**Films that contain gallium: electron affinity, band gap and ionisation energy**

This table holds calculated electron affinity, band gap and ionisation energy for 16 films that contain gallium. The method is PBEsol+D3, and the program is GPAW. The crystal structures were relaxed beforehand with PBE, a different method from the one used here.

| crystal | crystal structure | film | electron affinity (eV) | band gap (eV) | ionisation energy (eV) |
|---|---|---|---|---|---|
| GaInSbAs(11-20) | R3m | 6.6 Å | 4.5 | 0.22 | 4.74 |
| Ga3Sb2P(100) | I-4m2 | 8.5 Å | 4.3 | 0.33 | 4.61 |
| Al5Ga5Sb4As6(11-20) | – | 10 Å, Sb at the surface | 4.3 | 0.34 | 4.67 |
| GaInAs2(11-20) | R3m | 6.3 Å | 4.6 | 0.41 | 5.03 |
| GaAlP2(100) | P-4m2 | 5.8 Å | 5.1 | 0.47 | 5.61 |
| Ga2Te3(010) | Cc | 6.4 Å | 4.5 | 0.54 | 5.01 |
| Al3Ga3Sb3As2P(10-10) | P31m | 12.5 Å | 4.1 | 0.62 | 4.77 |
| GaAlAs2(11-20) | – | 10 Å, As at the surface | 4.4 | 0.78 | 5.18 |
| Al5Ga5As6P4(11-20) | – | 10 Å, P at the surface | 4.5 | 0.79 | 5.31 |
| GaIn4As5(100) | Imm2 | 8.6 Å | 4.0 | 0.90 | 4.88 |
| GaIn2AsP2(010) | Imm2 | 8.3 Å | 4.1 | 0.92 | 5.05 |
| Ga2PN(11-20) | P3m1 | 7.1 Å | 4.4 | 1.03 | 5.40 |
| AlGaInAs3(11-20) | P3m1 | 4.2 Å | 3.7 | 1.68 | 5.40 |
| AlGa3As2P2(010) | Cm | 4.0 Å | 3.6 | 1.86 | 5.47 |
| Ga2AsN(11-20) | R3m | 3.6 Å | 3.3 | 2.11 | 5.37 |
| GaAlN2(100) | Pmn2_1 | 9.5 Å | 3.6 | 2.33 | 5.93 |

The ionisation energy ranges from 4.61 eV for Ga3Sb2P(100) up to 5.93 eV for GaAlN2(100). Crystals with a higher ionisation energy mostly have a larger band gap too. GaIn2AsP2(010) and GaAlP2(100) are one counterexample. The ionisation energy of GaAlP2(100) (5.61 eV) is higher than that of GaIn2AsP2(010) (5.05 eV), but the band gap of GaAlP2(100) (0.47 eV) is smaller than that of GaIn2AsP2(010) (0.92 eV). The ionisation energy of Ga2PN(11-20) is 5.40 eV, that of Ga2AsN(11-20) 5.37 eV, close to each other. Yet the band gap is 1.03 eV for Ga2PN(11-20) and 2.11 eV for Ga2AsN(11-20). The 4 crystals that contain antimony have a mean ionisation energy of 4.70 eV. The others average 5.30 eV.